The table lists the minimum optical phonon frequency and lattice parameter a of 12 crystals of space group P6_3/mmc, calculated with vdW-DF-C09 in SIESTA 5.4.2.

```
crystal  min. optical phonon at Γ (cm⁻¹)  a (Å)
SrInSn                              35.5  4.830
Li3Bi                               37.9  4.800
LaGaAu                              36.4  4.625
SrGaSn                              41.3  4.587
SrAuAs                              41.5  4.510
SrGa2P2                             42.3  3.916
TaTe2                               29.9  3.662
WTe2                                31.7  3.534
TaSe2                               18.6  3.441
WSe2                                29.0  3.301
TaS2                                24.3  3.301
WS2                                 31.0  3.159
```

The highest and lowest values of the minimum optical phonon frequency are those of SrGa2P2 (42.3 cm⁻¹) and TaSe2 (18.6 cm⁻¹). Crystals with a higher minimum optical phonon frequency generally have a larger lattice parameter a as well. Although SrGa2P2 has a higher minimum optical phonon frequency than SrInSn (42.3 cm⁻¹ and 35.5 cm⁻¹), its lattice parameter a of 3.916 Å is smaller than the 4.830 Å of SrInSn.